Crystals of space group P4/mmm that contain selenium: calculated bulk modulus and mean nearest-neighbour distance

The following table summarizes calculated bulk modulus and mean nearest-neighbour distance for 17 crystals of space group P4/mmm that contain selenium. The calculations employed PBEsol as implemented in VASP 6.6.1.

\begin{tabular}{lrr}
\hline
crystal & bulk modulus (GPa) & mean nearest-neighbour distance (Å) \\
\hline
Ba2TeSe & 35.5 & 3.381 \\
K4TeSe & 15.6 & 3.368 \\
Sr2TeSe & 39.6 & 3.212 \\
Ca2TeSe & 45.1 & 3.052 \\
Pb2SeS & 56.5 & 3.004 \\
SrMgSe2 & 51.8 & 2.952 \\
Sr2SeO & 56.4 & 2.896 \\
ScPbSe2 & 65.7 & 2.892 \\
GeSnSe2 & 60.6 & 2.885 \\
Li3TlTe2Se & 32.8 & 2.843 \\
SbSe3 & 74.8 & 2.811 \\
Li3TlTeSe2 & 35.9 & 2.791 \\
BiSe3 & 66.6 & 2.740 \\
Ge4TeSe2S & 63.6 & 2.721 \\
SeS & 87.4 & 2.643 \\
Zn2SeS & 90.0 & 2.574 \\
Pt2SeS & 163.5 & 2.549 \\
\hline
\end{tabular}

The data indicate an inverse tendency: where the bulk modulus is higher, the mean nearest-neighbour distance is mostly smaller. A counterexample is given by Pb2SeS and Li3TlTe2Se. With a bulk modulus of 56.5 GPa, Pb2SeS exceeds Li3TlTe2Se (32.8 GPa) in this respect, but its mean nearest-neighbour distance, 3.004 Å, is larger than the 2.843 Å found for Li3TlTe2Se. Another deviation is found for Sr2SeO relative to Li3TlTeSe2. Despite a higher bulk modulus (56.4 GPa versus 35.9 GPa), Sr2SeO has a mean nearest-neighbour distance of 2.896 Å, which is larger than the 2.791 Å obtained for Li3TlTeSe2. The bulk modulus ranges from 15.6 GPa for K4TeSe to 163.5 GPa for Pt2SeS. Descending one group of the periodic table, as in Ca2TeSe 45.1 GPa, Sr2TeSe 39.6 GPa, Ba2TeSe 35.5 GPa, the bulk modulus falls monotonically.